Point defects in crystals that contain magnesium: gap between filled and empty levels and maximum atomic spin moment

This brief covers 9 point defects in crystals that contain magnesium. The gap between filled and empty levels and maximum atomic spin moment in the table come from my LDA calculations in CP2K. I used structures that had already been relaxed with r2SCAN.

```
crystal,crystal structure,defect,gap between filled and empty levels (eV),max. spin moment of an atom (μB)
Mg5ZnO6,Cmmm,"Mg vacancy (site 3 of 3), cell of 23 atoms",0.0,0.000
MgZnO2,R-3m,"Zn vacancy, cell of 27 atoms",0.0,0.173
Mg2As2O7,C2/m,"H interstitial, cell of 34 atoms",1.0,0.533
MgO2,Pa-3,"Br-doped, cell of 48 atoms",1.1,0.579
MgSiN2,I-42d,"N interstitial, cell of 33 atoms",0.6,0.623
MgSe,R3m,"P-doped, cell of 24 atoms",0.0,0.643
MgZn3O4,Pmc2_1,6.25% N,0.0,0.700
MgGeAs2,I-42d,"Co-doped, cell of 40 atoms",0.0,0.890
MgV2O6,C2/m,"O vacancy (2-fold site), cell of 26 atoms",0.3,1.859
```

Sorting by gap between filled and empty levels does not bring the maximum atomic spin moment into any recognisable order. The maximum atomic spin moment is largest for the O vacancy in MgV2O6 and smallest for the Mg vacancy in Mg5ZnO6, at 1.859 μB and 0.000 μB respectively. Averaged over the 3 crystals that contain zinc, the maximum atomic spin moment is 0.291 μB, against 0.855 μB for the rest.